I calculated the ionisation energy, electron affinity and minimum direct gap of 7 films that contain aluminium with LDA. The program used was SIESTA 5.4.2. The results are collected in the table. Before these calculations, all structures were relaxed with PBE.

| crystal | crystal structure | film | ionisation energy (eV) | electron affinity (eV) | minimum direct gap (eV) |
|---|---|---|---|---|---|
| Al5As2P3(11-20) | R3m | 7.9 Å | 5.6 | 4.401 | 1.440 |
| TaAlO4(110) | C2/m | 3.6 Å | 7.6 | 3.590 | 4.104 |
| Al2SbP(010) | Cm | 4.1 Å | 5.5 | 3.760 | 1.861 |
| Al3SbAs2(11-20) | P3m1 | 8.3 Å | 5.2 | 4.229 | 1.177 |
| GaAlAs2(100) | P-4m2 | 6.1 Å | 5.3 | 4.976 | 0.684 |
| Al4C3(11-20) | R-3m | 6.7 Å | 4.9 | 3.475 | 1.675 |
| AlP(11-20) | wurtzite | 7.8 Å | 5.8 | 3.968 | 1.851 |

Most crystals with a larger electron affinity show a smaller minimum direct gap. This does not have to hold for every pair. The trend does not hold for Al2SbP(010) and Al4C3(11-20). Al2SbP(010) has an electron affinity of 3.760 eV, while Al4C3(11-20) has 3.475 eV. However, Al2SbP(010) has a minimum direct gap of 1.861 eV, which is larger than the 1.675 eV of Al4C3(11-20). I split the table into two groups. The 3 crystals that contain arsenic have a mean electron affinity of 4.535 eV. For the rest, the mean is 3.698 eV.